Crystals of four elements: bulk modulus and elastic constant C13

With UPET 0.3.1, the bulk modulus and elastic constant C13 were computed at the PET-MAD-S 1.6 level for 17 crystals of four elements, which are collected in the following table. Unlike the other columns, the mean atomic mass is determined by the composition alone and does not come from the calculations.

| crystal | bulk modulus (GPa) | mean atomic mass (u) | C13 (GPa) |
|---|---|---|---|
| NbRe3Te4S4 (R3m) | 63 | 107.51 | 36.5 |
| SrCaCd4Sb4 (P-3m1) | 41 | 106.44 | 23.5 |
| LiMgAlF6 (P312) | 92 | 19.14 | 57.8 |
| Li2TiWO6 (P4/m) | 152 | 34.16 | 61.3 |
| LuGaIn2O6 (R3) | 177 | 57.03 | 113.8 |
| TiCuAgRu (I-4m2) | 158 | 80.09 | 90.6 |
| BaLiGaF6 (P312) | 54 | 36.44 | 39.9 |
| LuYP4C4 (P4/m) | 69 | 43.58 | 37.0 |
| MgHg2Te2Se (P3m1) | 40 | 126.61 | 28.9 |
| Mg2ZnHgTe4 (R3m) | 38 | 103.12 | 24.6 |
| Ga2InB3N6 (P3m1) | 227 | 30.89 | 107.2 |
| Cd6Te2SeS3 (P3m1) | 49 | 92.07 | 35.5 |
| VWCS (R3m) | 175 | 69.71 | 151.7 |
| GeSnTeS (P4/mmm) | 52 | 87.75 | 9.0 |
| Cd5TeSe2S2 (I4mm) | 57 | 91.17 | 41.7 |
| NbV2Mo2C5 (I4/mmm) | 261 | 44.67 | 107.9 |
| HfTi2Nb2N5 (R-3m) | 242 | 53.01 | 190.6 |

Among the listed crystals, the elastic constant C13 of HfTi2Nb2N5 is highest and that of GeSnTeS is lowest, with 190.6 GPa and 9.0 GPa respectively. In general, a higher elastic constant C13 goes with a higher bulk modulus in this table, although the relation does not hold for every pair. One deviation is found for MgHg2Te2Se and GeSnTeS. The elastic constant C13 is 28.9 GPa for MgHg2Te2Se and 9.0 GPa for GeSnTeS, while the bulk modulus is 40 GPa and 52 GPa, so the bulk modulus of MgHg2Te2Se is lower despite its higher elastic constant C13. Likewise, a higher elastic constant C13 is obtained for BaLiGaF6 than for NbRe3Te4S4 (39.9 GPa against 36.5 GPa), while the bulk modulus of BaLiGaF6, at 54 GPa, is lower than the 63 GPa computed for NbRe3Te4S4. The average elastic constant C13 differs between the 6 crystals that contain tellurium (29.4 GPa) and the rest of the table (89.2 GPa).